# Calculated volume per atom, effective hole mass and band gap of crystals that contain scandium

Listed here are 18 crystals that contain scandium together with their volume per atom, effective hole mass and band gap. All values were obtained from LDA calculations carried out in CP2K.

```
crystal      structure  volume per atom (Å³)  hole mass (mₑ)  band gap (eV)
Sc2Sb2Te3S3         Cm                25.734           0.233            0.9
ScAlP2            P3m1                22.380           2.167            1.5
ScBS3             R-3c                18.152           0.499            1.1
ScInN2           I-42d                14.522           1.569            2.0
CaLaScO4          I4mm                13.924           1.266            2.0
Sc3GaIn2N6        P3m1                13.696           0.589            1.0
ScInSiSnO7          P1                12.622           3.176            3.0
ScAlSb2O6          R3m                12.387           1.529            2.8
ScInGe2O7           C2                12.283           1.488            3.0
Y2ScAlO6         P-6m2                12.150           1.315            3.1
LaYScAlO6           R3                11.949           1.798            4.3
ScInSiGeO7          P1                11.858           1.934            3.3
ScGa5N6           P3m1                11.655           0.567            2.1
Sc3In2N5          R-3m                11.479           0.397            1.1
ScAlN2           P-6m2                11.327           0.402            1.6
Sc3AlInN5          R3m                10.638           0.608            0.8
Sc2Al2InN5        R-3m                10.069           0.623            0.8
ScAlN2          P4/mmm                 9.679           0.287            0.5
```

At 4.3 eV, LaYScAlO6 has the largest band gap in the table, and ScAlN2 (P4/mmm), at 0.5 eV, has the smallest. Crystals with a larger band gap generally have a larger effective hole mass as well.

Against this tendency, the effective hole mass of Y2ScAlO6 is smaller than that of ScAlP2, 1.315 mₑ as opposed to 2.167 mₑ, even though Y2ScAlO6 has the larger band gap of the two (3.1 eV as opposed to 1.5 eV). A mean band gap of 3.1 eV is found for the 7 crystals that contain oxygen, against 1.2 eV for all others in the table.